None of the values below were measured. The minimum direct gap, formation energy and lattice parameter a of these 6 crystals of space group P3m1 that contain tellurium were calculated with HSE06 in VASP.

| crystal | minimum direct gap (eV) | formation energy (eV/atom) | a (Å) |
|---|---|---|---|
| MgZn2BeTe4 | 2.591 | −0.6382 | 4.2858 |
| MgZn2Te3 | 2.245 | −0.7388 | 4.4078 |
| MgBeCd2Te4 | 2.071 | −0.5973 | 4.4394 |
| MgBeHg2Te4 | 0.988 | −0.4385 | 4.4498 |
| MgCd2Te3 | 1.909 | −0.7343 | 4.6193 |
| MgHg2Te3 | 0.586 | −0.5243 | 4.6280 |

MgHg2Te3 tops the list for lattice parameter a with 4.6280 Å, while MgZn2BeTe4 comes last with 4.2858 Å. By and large, the larger the minimum direct gap, the smaller the lattice parameter a. Not every pair fits. With a minimum direct gap of 1.909 eV, MgCd2Te3 is ahead of MgBeHg2Te4 at 0.988 eV, but its lattice parameter a of 4.6193 Å is larger than the 4.4498 Å of MgBeHg2Te4. In the series MgZn2Te3 4.4078 Å, MgCd2Te3 4.6193 Å, MgHg2Te3 4.6280 Å, only one element changes, moving down its group, and the lattice parameter a grows every time. Split the table in two. The 3 crystals that contain beryllium average 4.3917 Å in lattice parameter a, the remainder 4.5517 Å.